## Computed formation energies of crystals that contain silicon

We calculated formation energies for 8 crystals that contain silicon. The method was rev-vdW-DF2. The program was CP2K 2026.2. The results are listed below. The mean atomic mass is not a result of the calculations. It follows from the formula. The data do not establish that all of these crystals can be made. A number of them have only been calculated.

| crystal | mean atomic mass (u) | formation energy (eV/atom) |
|---|---|---|
| Ta4Si3Ge (Pmmm) | 110.1 | −0.16 |
| Ru2SiAs (Heusler) | 76.3 | −0.13 |
| Zr2Ru3MoSi3 (Amm2) | 74.0 | −0.70 |
| Hf2Si3GeC4 (R3m) | 56.2 | −0.09 |
| Si6Ge3Sn2C (Cm) | 53.0 | 0.29 |
| SiGe (wurtzite) | 50.4 | 0.06 |
| Si7Ge4PbC4 (P3m1) | 46.4 | 0.21 |
| Si3GeC2 (P6_3mc) | 30.2 | 0.09 |

The formation energy ranges from −0.70 eV/atom for Zr2Ru3MoSi3 to 0.29 eV/atom for Si6Ge3Sn2C. A higher formation energy tends to go with a lower mean atomic mass.

Si6Ge3Sn2C and Si3GeC2 are one exception to this. The formation energy of Si6Ge3Sn2C is higher (0.29 eV/atom against 0.09 eV/atom). Its mean atomic mass is higher (53.0 u against 30.2 u). The 4 crystals that contain carbon have a mean formation energy of 0.12 eV/atom. The others have a mean of −0.23 eV/atom.